**On the maximum atomic spin moment and density of states near the Fermi level of crystals of space group P4/mmm that contain iron**

The table below lists the maximum atomic spin moment and density of states near the Fermi level of 13 crystals of space group P4/mmm that contain iron, as calculated with WC in FLEUR. Relaxation of the crystal structures had been carried out beforehand with PBE.

| crystal | max. spin moment of an atom (μB) | DOS within 0.2 eV of the Fermi level (states/eV per atom) |
|---|---|---|
| MnCr2Fe | 0.0 | 2.39 |
| V2MnFe | 0.8 | 0.92 |
| Ta2MnFe | 1.0 | 0.66 |
| Nb2MnFe | 1.2 | 0.80 |
| MnFeW2 | 1.8 | 1.13 |
| FeCo2Ni | 2.7 | 0.93 |
| Fe4Co3Ni | 2.8 | 1.06 |
| Fe3Co2Ni | 2.8 | 1.06 |
| Fe2NiRh | 3.2 | 1.02 |
| Mn2FeNi | 3.4 | 0.98 |
| MnFePd2 | 3.7 | 1.07 |
| MnFe2Pd3 | 3.8 | 0.73 |
| MnFePd6 | 3.8 | 0.75 |

No clear relation between the maximum atomic spin moment and the density of states near the Fermi level was apparent in this table. The 3 crystals that contain palladium had a mean maximum atomic spin moment of 3.8 μB, compared with 2.0 μB for the others. The series V2MnFe 0.8 μB, Nb2MnFe 1.2 μB, Ta2MnFe 1.0 μB differed only in one element, taken from successive rows of the same group, yet the maximum atomic spin moment went up at some steps and down at others.